This file covers 18 crystals that contain zirconium. Their elastic constant C33, elastic constant C44, elastic constant C12 and mean nearest-neighbour distance are results of calculations with SevenNet-0 in SevenNet 0.13.0, not measured values.

```
crystal	structure	C33 (GPa)	C44 (GPa)	C12 (GPa)	mean nearest-neighbour distance (Å)
ZrTi2NbN4	P4/mmm	559.88	70	310	2.168
Zr2VCN2	P-3m1	389.98	53	224	2.230
ZrHfTa2Nb2V2C8	R3m	396.35	133	202	2.206
Zr4HfC2O3	R-3m	235.70	29	186	2.285
ZrHfGe2O6	P4/mmm	325.78	23	183	2.218
ZrVRuSi2	I-4m2	270.45	52	176	2.475
ZrHfVO6	P3m1	277.76	124	165	2.114
ZrHfCd2O6	P4/mmm	286.08	29	154	2.225
ZrSeO	P4/nmm	148.16	59	150	2.448
Zr2CO	R-3m	270.73	83	148	2.311
ZrGe2O6	P-31m	285.93	118	145	1.937
ZrTaC	R3m	280.88	32	144	2.229
ZrSi2C3	P3m1	376.81	24	134	1.949
ZrHf3Se8	P-4m2	136.70	9	109	2.730
Zr2SN	R-3m	244.43	54	103	2.401
ZrHf2TiS8	I-42m	141.30	9	88	2.478
Zr4ZnGeC2	P-6m2	148.65	46	86	2.470
BaSrZrNbO6	P4mm	280.12	55	83	2.238
```

Values of the mean nearest-neighbour distance lie between 1.937 Å, for ZrGe2O6, and 2.730 Å, for ZrHf3Se8. In general, a higher elastic constant C33 is accompanied by a smaller mean nearest-neighbour distance, with some exceptions. Zr2VCN2 and ZrHfVO6 run against the tendency: with an elastic constant C33 of 389.98 GPa against 277.76 GPa, Zr2VCN2 has the higher elastic constant C33, whereas its mean nearest-neighbour distance, 2.230 Å against 2.114 Å, is larger.

These calculations do not indicate which of the crystals can actually be made. Some of the entries exist only on paper.